**Crystals of space group R-3m and their elastic constant C12, transverse speed of sound, elastic constant C13 and volume per atom**

Each row of the table is one of 7 crystals of space group R-3m. The columns give the elastic constant C12, transverse speed of sound, elastic constant C13 and volume per atom from SevenNet-l3i5 calculations. SevenNet was used for all of them.

| crystal | C12 (GPa) | transverse speed of sound (km/s) | C13 (GPa) | volume per atom (Å³) |
|---|---|---|---|---|
| EuAgO2 | 58 | 1.8 | 69.1 | 18.2 |
| KYF4 | 43 | 2.8 | 24.5 | 16.6 |
| Ni3Au | 147 | 2.2 | 113.1 | 13.2 |
| Mg2Ga3InO8 | 105 | 3.6 | 91.2 | 11.4 |
| Zr4GeO10 | 168 | 3.6 | 195.2 | 11.0 |
| Al2Cu3Ru3 | 141 | 1.8 | 102.1 | 13.6 |
| Hf3TiC4 | 127 | 4.0 | 136.6 | 12.0 |

Crystals with a larger volume per atom mostly have a lower transverse speed of sound. This is a tendency, not a strict rule. An exception appears with Hf3TiC4 and Zr4GeO10. Of the two, Hf3TiC4 has the larger volume per atom: 12.0 Å³ versus 11.0 Å³. Its transverse speed of sound, however, is higher: 4.0 km/s versus 3.6 km/s.